**Minimum direct gaps of crystals of space group R3m**

The following table covers 11 crystals of space group R3m and gives their minimum direct gaps as calculated with HSE06@PBE in GPAW 26.7.0. The structures are relaxed with LDA first and then used as they are. The mean atomic mass column reflects the formula of each crystal, not a computed value.

```
crystal    minimum direct gap (eV)  mean atomic mass (u)
Si3SnO8                      5.229                 27.58
ZnSiN2                       2.348                 30.37
HfSi4GeN8                    2.896                 33.97
K2TaNbO6                     3.756                 44.80
CaHfO2F2                     7.682                 48.09
MgZnSe2                      2.770                 61.91
BaCaPt3O8                    2.309                 68.51
ZnPbS2                       2.238                 84.17
CdPbS2                       2.447                 95.93
ZnCdTe2                      1.705                108.25
HgPbS2                       1.794                117.98
```

The mean atomic mass and the minimum direct gap mostly move in opposite directions across the table. The trend fails for CaHfO2F2 against ZnSiN2: CaHfO2F2 leads in mean atomic mass (48.09 u against 30.37 u), but its minimum direct gap is larger (7.682 eV against 2.348 eV). Along ZnPbS2 2.238 eV, CdPbS2 2.447 eV, HgPbS2 1.794 eV, where only one element moves down its group, the minimum direct gap neither rises nor falls all the way. Whether all of these crystals can be made lies outside what these calculations show, and some of them exist only on paper.